Computed formation energy, band gap and effective hole mass for crystals of space group P1 that contain sulfur

This section records the formation energy, band gap and effective hole mass calculated for 6 crystals of space group P1 that contain sulfur. All values came from PBEsol calculations carried out in Quantum ESPRESSO 7.5. It is known that PBEsol tends to give band gaps below the measured values.

| crystal | formation energy (eV/atom) | band gap (eV) | hole mass (mₑ) |
|---|---|---|---|
| Fe4Sb3AsS4 | −0.502 | 0.536 | 1.0 |
| Cd12TeSeS10 | −0.588 | 0.673 | 0.3 |
| Li2SnS2O | −1.183 | 1.555 | 1.1 |
| Li4C2S5O | −0.735 | 1.672 | 1.8 |
| SiGeS3O | −0.903 | 2.629 | 1.3 |
| Li3AlGa2SO5 | −1.995 | 3.095 | 1.1 |

The formation energy and the band gap generally moved in opposite directions: a higher formation energy mostly went with a smaller band gap. This tendency did not hold for Li4C2S5O and Li2SnS2O. Although Li4C2S5O had the higher formation energy (−0.735 eV/atom against −1.183 eV/atom), its band gap of 1.672 eV was larger than the 1.555 eV of Li2SnS2O. The 3 crystals that contain lithium had a mean formation energy of −1.304 eV/atom, compared with −0.664 eV/atom for the others.